We report the band gaps of 6 crystals that contain tantalum, calculated at the LAK level with VASP 6.6.1. The calculations employ structures relaxed in advance with PBE. The column for mean atomic mass is taken from the formula and is not a result of the calculations.

```
crystal    structure  mean atomic mass (u)  band gap (eV)
ZrTaSiC          R3m                 78.07            0.0
TaW2Si6         Fmmm                 79.68            0.0
TaNbO5        Pmc2_1                 50.55            3.2
Ta2O5           Pmmn                 63.13            2.9
TaNbN2         P-6m2                 75.47            0.0
Li2TaNbO6       Pmm2                 38.37            2.5
```

A mean band gap of 2.9 eV is obtained for the 3 crystals that contain oxygen, as opposed to 0.0 eV for the rest of the set. On the whole, the data show an inverse tendency, with a lower mean atomic mass mostly found alongside a larger band gap. Comparing TaNbO5 with Li2TaNbO6 illustrates a departure from the trend. With a band gap of 3.2 eV against 2.5 eV, TaNbO5 might be expected to follow the pattern, yet its mean atomic mass of 50.55 u is higher than the 38.37 u found for Li2TaNbO6.